This table collects 11 point defects in crystals that contain copper together with their density of states near the Fermi level and change in volume per atom. The values come from calculations with r2SCAN, run in GPAW.

| crystal | crystal structure | defect | DOS within 0.4 eV of the Fermi level (states/eV per atom) | change in volume (%) |
|---|---|---|---|---|
| Al2CuIr | Pmmm | 25% Si, −3% biaxial strain in the (100) plane | 0.34 | 0.3 |
| CuS | P6_3/mmc | 16.7% As | 0.33 | 1.5 |
| Al2Cu | I4/mcm | 25% Pt | 0.31 | 3.0 |
| Ti2CuAu | P4mm | 25% Zr | 0.55 | 5.1 |
| NiCu9 | P-6m2 | 11.1% Ag | 0.43 | 6.0 |
| LaCu2Sn2 | P4/nmm | 25% Sb | 0.28 | 0.0 |
| Be2Cu | cubic Laves | 25% Pd | 0.17 | 3.1 |
| Cu3SbS4 | I-42m | 16.7% Zn | 0.30 | 2.6 |
| Cu3Au3Sn2 | Amm2 | 16.7% Ag | 0.27 | 0.1 |
| Nb2Al3Cu | P6_3/mmc | 25% Pd | 0.35 | 0.9 |
| SrCu2As2 | P-3m1 | 25% S | 0.52 | -2.3 |

Of all the crystals in the table, Ti2CuAu with 25% Zr has the highest density of states near the Fermi level, 0.55 states/eV per atom, and Be2Cu with 25% Pd has the lowest, 0.17 states/eV per atom. In this table, the change in volume per atom and the density of states near the Fermi level are not related in any clear way.